# Calculated maximum atomic spin moment and formation energy of crystals of space group Ima2

The table below gives the maximum atomic spin moment and formation energy for 11 crystals of space group Ima2. All values were obtained from PBE+U calculations carried out in VASP 6.6.1.

| crystal | max. spin moment of an atom (μB) | formation energy (eV/atom) |
|---|---|---|
| RbGd2Si4 | 7.0 | -0.19 |
| Mg2MnCoO5 | 3.2 | -2.20 |
| Ca2InNiO5 | 1.5 | -2.27 |
| Mg2GaFeO5 | 4.2 | -2.38 |
| Sr2VMnO5 | 4.3 | -2.72 |
| Sr2ScNiO5 | 2.0 | -2.78 |
| Sr2ScCoO5 | 2.9 | -2.92 |
| Sr2CrAlO5 | 2.9 | -3.07 |
| Na2CaFeF7 | 4.4 | -3.21 |
| Li2MgCrF7 | 2.9 | -3.31 |
| Eu2Sc2O5 | 6.7 | -3.56 |

Across the crystals listed, the formation energy gives no reliable indication of the maximum atomic spin moment. Among the crystals considered, RbGd2Si4 has the highest formation energy (-0.19 eV/atom), whereas Eu2Sc2O5 has the lowest formation energy (-3.56 eV/atom).